### Work function and surface energy of films that contain vanadium

Using GPAW, the work function and surface energy of the 19 films that contain vanadium collected in this table were computed with PBEsol.

| crystal | crystal structure | film | work function (eV) | surface energy (J/m²) |
|---|---|---|---|---|
| Ti5VC6(010) | C2/m | 9.0 Å | 3.72 | 3.87 |
| Nb3V2N5(010) | Amm2 | 7.1 Å | 4.05 | 3.43 |
| Ta2V3Si(10-10) | P6_3/mmc | 4.2 Å | 4.43 | 3.25 |
| VNi2(010) | Immm | 3.5 Å | 4.72 | 3.25 |
| NbVC2(11-20) | P-6m2 | 9.1 Å | 3.91 | 3.20 |
| VMo3(010) | Cmmm | 6.6 Å | 4.83 | 3.18 |
| V2MnFe(110) | P4/mmm | 6.0 Å | 4.82 | 3.07 |
| V2N(110) | I4_1/amd | 5.6 Å | 3.67 | 3.07 |
| ZrVWC2(11-20) | R3m | 4.6 Å | 3.52 | 3.07 |
| VNi3(100) | I4/mmm | 8.7 Å | 4.83 | 3.06 |
| HfVSi(100) | P4/nmm | 3.6 Å | 4.03 | 2.74 |
| Ta2VN3(10-11) | P-62m | 9.6 Å | 3.92 | 2.67 |
| VSi2(0001) | P6_222 | 8.4 Å | 4.19 | 2.38 |
| Ta2VC3(010) | Immm | 6.5 Å | 3.73 | 1.70 |
| Ti2VC2N(110) | I4mm | 6.3 Å | 3.66 | 1.57 |
| SrVN2(010) | P2_1/c | 7.3 Å | 2.96 | 1.52 |
| HfVO4(100) | P-42_1m | 4.7 Å | 4.69 | 1.09 |
| NbVS4(100) | Cmmm | 16.4 Å | 5.30 | 0.47 |
| VSe(11-20) | NiAs type | 3.6 Å | 4.48 | 0.44 |

Among these crystals, NbVS4(100) has the largest work function, 5.30 eV, and SrVN2(010) the smallest work function, 2.96 eV. No clear relation between the work function and the surface energy is apparent in this table. A mean work function of 3.65 eV is found for the 5 entries that contain nitrogen, while the remaining entries give 4.37 eV. The crystals Ta2V3Si(10-10) and VSe(11-20) have almost the same work function, 4.43 eV and 4.48 eV, but clearly different values of surface energy, 3.25 J/m² and 0.44 J/m².